# Outward shift of the neighbours and maximum shift of a host atom for a set of silicon vacancies in crystals that contain germanium: calculated values

For 14 silicon vacancies in crystals that contain germanium, the outward shift of the neighbours and maximum shift of a host atom were calculated with Tersoff using LAMMPS. The results are collected in the following table.

```
crystal  crystal structure                                                                                          defect  mean outward shift of neighbours (Å)  max. shift of a host atom (Å)
SiGe2                   Pm                                                      Si vacancy (site 4 of 4), cell of 23 atoms                                 −0.19                           0.54
Si5Ge3                Amm2            Si vacancy (next to 4 Si), +4.5% biaxial strain in the (001) plane, cell of 31 atoms                                  0.28                           0.29
SiGe7                P-43m                                                                    Si vacancy, cell of 31 atoms                                  0.15                           0.15
Si3Ge                 P2/m                                            Si vacancy (next to 2 Ge and 2 Si), cell of 31 atoms                                 −0.28                           0.83
Si9Ge5                 R3m                                                      Si vacancy (site 5 of 9), cell of 41 atoms                                  0.17                           0.27
Si3Ge7                 R3m                                                      Si vacancy (site 2 of 3), cell of 29 atoms                                  0.19                           0.20
Si5Ge                 C2/m                                                      Si vacancy (site 3 of 3), cell of 35 atoms                                  0.23                           0.24
SiGe                 P-6m2                                                                    Si vacancy, cell of 35 atoms                                  0.15                           0.18
Si3Ge2                Imm2                                                      Si vacancy (site 5 of 6), cell of 29 atoms                                  0.14                           0.14
Si13Ge3                 Pm                                                    Si vacancy (site 10 of 13), cell of 31 atoms                                  0.19                           0.19
Si2Ge                 P3m1                                                      Si vacancy (site 3 of 8), cell of 35 atoms                                  0.17                           0.26
Si11Ge                P3m1                                                     Si vacancy (site 1 of 11), cell of 47 atoms                                  0.62                           0.73
Si3Ge5                Pmm2  Si vacancy (next to 3 Ge and 1 Si), +0.75% biaxial strain in the (100) plane, cell of 31 atoms                                  0.19                           0.27
SiGe3                 R-3m                                                                    Si vacancy, cell of 71 atoms                                  0.18                           0.20
```

The outward shift of the neighbours ranges from −0.28 Å for the Si vacancy in Si3Ge to 0.62 Å for the Si vacancy in Si11Ge. The outward shift of the neighbours and the maximum shift of a host atom do not appear to be related in any systematic way here.